Here we look at 15 crystals of three elements. For each one, the table gives the Young's modulus, elastic constant C13, mean nearest-neighbour distance and elastic constant C12, calculated with SevenNet-0 using SevenNet 0.13.0.

```
crystal   structure  Young's modulus (GPa)  C13 (GPa)  mean nearest-neighbour distance (Å)  C12 (GPa)
SnSiO4     I4_1/amd                  231.5      140.8                                1.725      62.71
Pd6Si2Ge        P-6                   71.6      140.8                                2.501     147.51
Hf2GaC     P6_3/mmc                  133.2       96.0                                2.449      77.93
NiAu2Sn3       R-3c                   31.4       67.2                                2.730      78.75
TaVN2         P-6m2                  256.8      165.7                                2.161     354.10
Zr6Ga2Ag      P-62m                   32.2       96.5                                2.912      95.84
YGaN2        P4/mmm                  251.6      136.0                                2.305     119.09
CuBiTe2       P-4m2                   12.9       37.2                                2.721      28.54
Zr5Hf2N7       R-3m                  263.5      215.7                                2.281     193.53
In5Ni4Cu       P4/m                   38.3      119.7                                2.709     103.83
Al6CoNi2     I4/mmm                  114.9       98.6                                2.429     106.57
Zr2CN        P4/mmm                  319.1      126.0                                2.334     191.32
CrMoC2         R-3m                  112.6      227.8                                2.114     276.97
SrVBi2       I4/mmm                   42.2       28.9                                3.103      38.60
TiSn3Se8       R-3m                   29.2       14.1                                2.653      18.11
```

The elastic constant C13 and the elastic constant C12 tend to go together here. In most cases, a crystal whose elastic constant C13 is higher also has an elastic constant C12 that is higher, although there can be exceptions. SnSiO4 does not follow this pattern. Its elastic constant C13 of 140.8 GPa is higher than the 98.6 GPa of Al6CoNi2, yet its elastic constant C12, 62.71 GPa, is lower than that of Al6CoNi2 (106.57 GPa). We can split the table into two groups. The 4 crystals that contain nitrogen have an average elastic constant C12 of 214.51 GPa, and the other crystals average 94.12 GPa. The elastic constant C12 spans a range from 18.11 GPa for TiSn3Se8 up to 354.10 GPa for TaVN2. These are the lowest and highest values in the table.